This data set lists the density, volume per atom and formation energy of 6 crystals of space group Cmme, all calculated with PBEsol in VASP 6.6.1.

<table>
<tr><th>crystal</th><th>density (g/cm³)</th><th>volume per atom (Å³)</th><th>formation energy (eV/atom)</th></tr>
<tr><td>HfMoSi4</td><td>7.4</td><td>14.53</td><td>−0.49</td></tr>
<tr><td>NaMnFeAs2</td><td>5.5</td><td>17.04</td><td>−0.25</td></tr>
<tr><td>NiCu3</td><td>9.3</td><td>11.13</td><td>0.05</td></tr>
<tr><td>AgMo</td><td>10.6</td><td>16.00</td><td>0.25</td></tr>
<tr><td>NbMo</td><td>9.6</td><td>16.32</td><td>−0.06</td></tr>
<tr><td>Al2CoCu</td><td>6.0</td><td>12.13</td><td>−0.42</td></tr>
</table>

The density ranges from 5.5 g/cm³ for NaMnFeAs2 to 10.6 g/cm³ for AgMo. In most cases, a crystal whose formation energy is higher also has a density that is higher, although there are exceptions. Not every pair follows the trend. NaMnFeAs2, whose formation energy is higher than that of HfMoSi4 (−0.25 eV/atom versus −0.49 eV/atom), has a density of 5.5 g/cm³, which is lower than the 7.4 g/cm³ found for HfMoSi4. Averaged over the 3 crystals that contain molybdenum, the density is 9.2 g/cm³. For the remaining crystals the mean is 6.9 g/cm³.